**Effective electron mass, minimum direct gap and bulk modulus of crystals that contain aluminium**

All values in the table are calculated results: the effective electron mass, minimum direct gap and bulk modulus of 16 crystals that contain aluminium, obtained with PBEsol in Quantum ESPRESSO.

| crystal | structure | electron mass (mₑ) | minimum direct gap (eV) | bulk modulus (GPa) |
|---|---|---|---|---|
| Al4InN5 | R-3m | 0.464 | 3.21 | 241 |
| NbAlO4 | P2/c | 1.349 | 3.43 | 210 |
| Al5GaN6 | R3 | 0.283 | 3.67 | 201 |
| AlInO3 | P6_3/mmc | 0.269 | 2.66 | 198 |
| ScAl2N3 | I-4m2 | 0.455 | 2.38 | 179 |
| Al4N3F3 | C2 | 0.354 | 3.14 | 162 |
| YAl2InN4 | P-42m | 0.223 | 1.86 | 156 |
| Y2ScAlO6 | R-3 | 0.842 | 4.42 | 155 |
| Sr3Al2O6 | I4/mmm | 0.553 | 2.28 | 132 |
| Al2TeC | I-42d | 0.285 | 0.61 | 94 |
| AlGa2As2P | I-4m2 | 0.081 | 1.26 | 76 |
| AlIn2AsP2 | Cm | 0.075 | 0.87 | 69 |
| Al2GaSbAs2 | I-4m2 | 0.075 | 0.91 | 64 |
| Al3GaSb2As2 | P-4m2 | 0.076 | 0.76 | 62 |
| Al4Sb3As | I-42m | 0.181 | 0.99 | 58 |
| AlCd2AgSe4 | I-42m | 0.083 | 0.70 | 57 |

The highest bulk modulus we found belongs to Al4InN5, at 241 GPa. The lowest belongs to AlCd2AgSe4, at 57 GPa. Most of the time, the crystals whose bulk modulus is higher are also the ones whose minimum direct gap is larger. Al2TeC and Al4Sb3As depart from this pattern. The bulk modulus is higher for Al2TeC (94 GPa) than for Al4Sb3As (58 GPa), yet the minimum direct gap of Al2TeC, at 0.61 eV, is smaller than the 0.99 eV found for Al4Sb3As. The 5 crystals that contain arsenic have a mean bulk modulus of 66 GPa, compared with 162 GPa for the others. YAl2InN4 and Y2ScAlO6 have nearly the same bulk modulus (156 GPa and 155 GPa), but their minimum direct gaps are clearly different (1.86 eV and 4.42 eV).